In what follows, 7 crystals of three elements are compared by their minimum direct gap and mean nearest-neighbour distance, all calculated with PBEsol in VASP 6.6.1.

| crystal | minimum direct gap (eV) | mean nearest-neighbour distance (Å) |
|---|---|---|
| Al3BN4 (P3m1) | 4.32 | 1.76 |
| Al2B3N5 (C2) | 3.67 | 1.64 |
| In2PbO4 (Ama2) | 2.43 | 2.08 |
| Cs2PdCl4 (P4/mmm) | 1.75 | 2.64 |
| VCu3Se4 (P-43m) | 1.21 | 2.36 |
| Ga5InP6 (R3) | 1.18 | 2.37 |
| Cu2AuI3 (P3m1) | 0.51 | 2.59 |

Across the table, the mean nearest-neighbour distance is largest for Cs2PdCl4 (2.64 Å) and smallest for Al2B3N5 (1.64 Å). In general, a larger minimum direct gap goes with a smaller mean nearest-neighbour distance, though not in every case. Against this tendency, Cs2PdCl4 has a larger minimum direct gap than Ga5InP6 (1.75 eV against 1.18 eV) but a larger mean nearest-neighbour distance (2.64 Å against 2.37 Å).